### Crystals that contain oxygen: calculated elastic constant C12, Young's modulus, minimum direct gap and elastic constant C44

We consider 9 crystals that contain oxygen. Their elastic constant C12, Young's modulus, minimum direct gap and elastic constant C44 were calculated at the WC level with Quantum ESPRESSO 7.5 and are listed in the table.

| crystal | C12 (GPa) | Young's modulus (GPa) | minimum direct gap (eV) | C44 (GPa) |
|---|---|---|---|---|
| SrTiO3 (cubic perovskite) | 104 | 290.8 | 2.20 | 113.64 |
| TiGeO3 (cubic perovskite) | 125 | 231.4 | 2.08 | 76.82 |
| KAlO2 (Fd-3m) | 86 | 96.0 | 2.95 | 69.52 |
| SiO2 (P3_121) | 4 | 80.8 | 6.03 | 52.69 |
| SrZrO3 (cubic perovskite) | 75 | 236.5 | 3.58 | 74.00 |
| RbAlO2 (Fd-3m) | 84 | 106.8 | 3.37 | 73.26 |
| SrSnO3 (cubic perovskite) | 81 | 234.3 | 2.09 | 82.34 |
| CsAlO2 (Fd-3m) | 84 | 119.9 | 4.38 | 76.85 |
| SrHfO3 (cubic perovskite) | 75 | 257.1 | 4.07 | 80.87 |

Among these crystals, SrTiO3 has the highest Young's modulus, 290.8 GPa, and SiO2 the lowest, 80.8 GPa. A higher elastic constant C44 is mostly accompanied by a higher Young's modulus in this set, though not in every case.

CsAlO2 runs against this trend. Its elastic constant C44 is higher than that of SrZrO3 (76.85 GPa against 74.00 GPa), yet its Young's modulus is lower (119.9 GPa against 236.5 GPa). The 4 crystals that contain strontium have a mean Young's modulus of 254.7 GPa, the others one of 127.0 GPa. Although the elastic constant C44 of SrZrO3 (74.00 GPa) is close to that of RbAlO2 (73.26 GPa), their Young's moduli differ clearly, at 236.5 GPa and 106.8 GPa. The Young's modulus rises steadily through the series KAlO2 96.0 GPa, RbAlO2 106.8 GPa, CsAlO2 119.9 GPa, in which one element moves down its group.